## Calculated shear modulus and volume per atom for crystals of space group Pmn2_1

The table lists the shear modulus and volume per atom of 11 crystals of space group Pmn2_1, calculated with PBEsol in the unnamed code.

```
crystal	shear modulus (GPa)	volume per atom (Å³)
PbSO4	17	14.910
AuSnSb	24	25.288
CdSO4	26	12.269
MgZnO2	35	12.348
CaMgO2	38	13.526
CoCuGe2	57	13.469
ZrHfN	95	15.389
ZrTiSi2	102	15.909
HfGeO4	112	10.944
IrGeP	120	15.693
MnFeB2	176	7.905
```

The shear modulus does not follow the volume per atom in any clear way here. The volume per atom ranges from 7.905 Å³ for MnFeB2 to 25.288 Å³ for AuSnSb.